Computed band gap, mean nearest-neighbour distance and density for crystals of space group Cm that contain phosphorus

The table brings together 16 crystals of space group Cm that contain phosphorus and their band gap, mean nearest-neighbour distance and density, every figure the result of a calculation with PBEsol, run in CP2K.

| crystal | band gap (eV) | mean nearest-neighbour distance (Å) | density (g/cm³) |
|---|---|---|---|
| Bi2Sb2P3I3 | 0.00 | 2.76 | 6.0 |
| In3SbAsP | 0.00 | 2.64 | 5.3 |
| AlIn4As4P | 0.00 | 2.56 | 5.0 |
| Nb2AsP3 | 0.00 | 2.51 | 5.9 |
| WMoSb2P2 | 0.00 | 2.51 | 9.0 |
| Al8In2Sb5P5 | 0.39 | 2.48 | 3.9 |
| Al8In2Sb4AsP5 | 0.42 | 2.47 | 3.8 |
| NbWAsP3 | 0.00 | 2.45 | 7.8 |
| Al8In2SbAs4P5 | 0.72 | 2.44 | 3.6 |
| Al8In2As5P5 | 1.08 | 2.43 | 3.5 |
| Al3Ga2InP6 | 1.42 | 2.38 | 3.4 |
| B2AsP | 0.96 | 1.99 | 4.2 |
| CsPTeH2O3 | 2.51 | 1.61 | 3.7 |
| RbPTeH2O3 | 2.66 | 1.59 | 3.5 |
| KPTeH2O3 | 2.78 | 1.57 | 3.1 |
| KPH2SO3 | 4.52 | 1.51 | 2.2 |

A larger band gap tends to go with a smaller mean nearest-neighbour distance in this table. The trend is not without exceptions. The band gap of Al8In2Sb5P5 is larger than that of NbWAsP3, 0.39 eV compared with 0.00 eV, but the mean nearest-neighbour distance of Al8In2Sb5P5 is larger: 2.48 Å against 2.45 Å. Among the 4 crystals that contain hydrogen, the mean band gap comes to 3.12 eV, whereas the other crystals average 0.42 eV.